Each row of the table is one of 8 films with (110) faces. The ionisation energy, electron affinity and minimum direct gap are given for each. The calculations used PBEsol and were run in VASP.

```
crystal,crystal structure,film,ionisation energy (eV),electron affinity (eV),minimum direct gap (eV)
SrTe(110),rock salt,7.0 Å,3.8,2.82,0.97
CdTe(110),zinc blende,11.4 Å,5.2,3.92,1.31
GaAlN2(110),–,"8 Å, Al at the surface",4.4,3.43,1.74
PbS(110),rock salt,4.2 Å,4.8,3.10,1.93
C(110),diamond,"16.4 Å, H-capped",3.0,0.95,2.01
Ba2YTaO6(110),Fm-3m,8.9 Å,5.3,3.03,2.27
NaLiCl2(110),P4/mmm,8.1 Å,6.7,1.42,5.32
Li2ClF(110),P4/mmm,21.2 Å,7.4,1.19,6.33
```

Start with the extremes. Li2ClF(110) has the highest ionisation energy in the table, at 7.4 eV. C(110) has the lowest, at 3.0 eV. There is a trend here. As the minimum direct gap goes up, the ionisation energy tends to go up too. Expect some exceptions. The trend does not hold for every pair. Compare C(110) with CdTe(110). The minimum direct gap of C(110) is 2.01 eV, that of CdTe(110) is 1.31 eV. But the ionisation energy of C(110) is lower, at 3.0 eV against 5.2 eV.